Crystals that contain tellurium: volume per atom and density

The following table gives volume per atom and density for each of 12 crystals that contain tellurium, as calculated at the PBE level in VASP.

```json
[
  {"crystal": "Be3Te4", "structure": "P-6m2", "volume per atom (Å³)": 39.0, "density (g/cm³)": 3.27},
  {"crystal": "BiTe3", "structure": "P-3m1", "volume per atom (Å³)": 37.1, "density (g/cm³)": 6.63},
  {"crystal": "MgCd2Te3", "structure": "Immm", "volume per atom (Å³)": 32.8, "density (g/cm³)": 5.33},
  {"crystal": "Bi2Te3", "structure": "I4/mmm", "volume per atom (Å³)": 32.5, "density (g/cm³)": 8.18},
  {"crystal": "Zn3CdTe4", "structure": "Pmm2", "volume per atom (Å³)": 31.1, "density (g/cm³)": 5.47},
  {"crystal": "SiSnTeSe3", "structure": "P4/mmm", "volume per atom (Å³)": 30.0, "density (g/cm³)": 4.71},
  {"crystal": "CdTe", "structure": "NiAs type", "volume per atom (Å³)": 29.2, "density (g/cm³)": 6.83},
  {"crystal": "Ge3SnTe4", "structure": "P4/mmm", "volume per atom (Å³)": 28.7, "density (g/cm³)": 6.13},
  {"crystal": "Be3TeSe2", "structure": "I4/mmm", "volume per atom (Å³)": 28.3, "density (g/cm³)": 3.05},
  {"crystal": "Mg3Te2O", "structure": "I4/mmm", "volume per atom (Å³)": 26.6, "density (g/cm³)": 3.58},
  {"crystal": "In2Te2O", "structure": "P4/nmm", "volume per atom (Å³)": 25.5, "density (g/cm³)": 6.52},
  {"crystal": "ZnBe3Te4", "structure": "P-43m", "volume per atom (Å³)": 23.9, "density (g/cm³)": 5.23}
]
```

No clear connection between the volume per atom and the density can be seen in these data. Throughout this report, density is obtained as the mean atomic mass divided by the volume per atom, using u and Å³, and then multiplied by 1.6605 to express it in g/cm³. Of all entries, ZnBe3Te4 shows the smallest volume per atom, 23.9 Å³, and Be3Te4 the largest, 39.0 Å³. The volume per atom is almost equal for Ge3SnTe4 (28.7 Å³) and Be3TeSe2 (28.3 Å³), whereas the density is 6.13 g/cm³ for the former and 3.05 g/cm³ for the latter.

As PBE usually yields slightly larger volumes than measured, the resulting densities are slightly lower than measured ones.